Calculated defect formation energy and gap between filled and empty levels for 14 point defects in crystals that contain tin are given in the table. The calculations used r2SCAN as implemented in GPAW 26.7.0.

\begin{tabular}{lrrrr}
\hline
crystal & crystal structure & defect & defect formation energy (eV) & gap between filled and empty levels (eV) \\
\hline
Si5Sn3 & Pmm2 & F interstitial, cell of 33 atoms & -2.2 & 0.000 \\
Al2SnPbO6 & R3 & Al-on-Pb antisite, cell of 40 atoms & -2.2 & 0.000 \\
Si5Ge4Sn & Imm2 & Si-on-Sn antisite, cell of 50 atoms & -0.4 & 0.362 \\
Ge3Sn & Cm & Ge-on-Sn antisite (next to 3 Ge and 1 Sn), cell of 24 atoms & -0.2 & 0.000 \\
SiGeSn2O8 & C2/m & Ge-on-Sn antisite, cell of 36 atoms & 0.2 & 2.071 \\
Si5GeSn2 & Cmm2 & Sn-on-Ge antisite, cell of 32 atoms & 0.4 & 0.317 \\
GeSnO4 & Cmmm & H interstitial, cell of 25 atoms & 1.3 & 0.000 \\
GeSnSeS & R3m & Se interstitial, cell of 29 atoms & 1.4 & 0.306 \\
Ge4SnTe3Se2 & Cm & H interstitial, cell of 31 atoms & 1.5 & 0.000 \\
Cd6SnO8 & Fm-3m & Sn interstitial, cell of 31 atoms & 2.2 & 0.000 \\
Si4GeSnN8 & Pm & Ge-on-Si antisite (site 1 of 4), cell of 28 atoms & 2.3 & 3.307 \\
Si3Ge2SnN8 & Pm & N vacancy (site 6 of 8), cell of 27 atoms & 3.3 & 0.000 \\
TiSn3SeS7 & – & Sn vacancy (next to 5 S and 1 Se), sheet, cell of 35 atoms & 3.6 & 0.482 \\
SiGe2SnO8 & P2 & Ge vacancy (site 2 of 2), cell of 23 atoms & 11.4 & 0.260 \\
\hline
\end{tabular}

I see no clear relation between the defect formation energy and the gap between filled and empty levels in this table.

These are neutral defects. Their energies correspond to atoms being exchanged with the pure elements.